**Debye temperature and lattice parameter a in a set of crystals of space group R3 that contain gold**

Below you'll find Debye temperature and lattice parameter a of 7 crystals of space group R3 that contain gold, as calculated with PET-OMat-S in UPET.

| crystal | elastic Debye temperature (K) | a (Å) |
|---|---|---|
| CoAuSn2 | 206.62 | 7.21 |
| NiAuSn2 | 190.07 | 7.32 |
| In6Ni2CuAg3Au3 | 164.74 | 7.85 |
| Y3Au3SeS5 | 162.49 | 7.72 |
| Y3Au3Se4S2 | 158.16 | 7.79 |
| In6NiCu2Ag3Au3 | 154.92 | 7.88 |
| Y3Au3Se5S | 145.56 | 7.83 |

Crystals with a higher Debye temperature mostly have a smaller lattice parameter a, though not in every case. In6Ni2CuAg3Au3 goes against this: its Debye temperature is higher than that of Y3Au3Se4S2 (164.74 K against 158.16 K), yet its lattice parameter a is larger, 7.85 Å against 7.79 Å. In6NiCu2Ag3Au3 has the largest lattice parameter a here (7.88 Å), and CoAuSn2 the smallest (7.21 Å).